The table below lists the elastic constant C33 and lattice parameter c of 8 crystals of space group I-42d that contain sulfur, as calculated with PBEsol in VASP. The column of mean atomic masses is derived from the formulas and not from the calculations.

| crystal | mean atomic mass (u) | C33 (GPa) | c (Å) |
|---|---|---|---|
| Cd2SeS | 83.96 | 69.2 | 11.9091 |
| SnS2 | 60.94 | 30.0 | 10.0205 |
| KGaS2 | 43.24 | 27.8 | 8.3401 |
| NaGaS2 | 39.21 | 30.2 | 8.9460 |
| LiGaS2 | 35.20 | 64.4 | 10.2161 |
| TlAgS2 | 94.09 | 68.3 | 11.6640 |
| SiS2 | 30.74 | 48.3 | 8.6181 |
| Hg2TeS | 140.21 | 60.5 | 12.3553 |

The elastic constant C33 ranges from 27.8 GPa for KGaS2 to 69.2 GPa for Cd2SeS. In most cases, the crystals whose lattice parameter c is larger are also those whose elastic constant C33 is higher. The tendency does not hold in every case. Compare SnS2 and SiS2: the former has the larger lattice parameter c (10.0205 Å against 8.6181 Å), but its elastic constant C33 is lower (30.0 GPa against 48.3 GPa). The series LiGaS2 64.4 GPa, NaGaS2 30.2 GPa, KGaS2 27.8 GPa differs only in one element, taken from successive rows of the same group. Along it, the elastic constant C33 decreases throughout.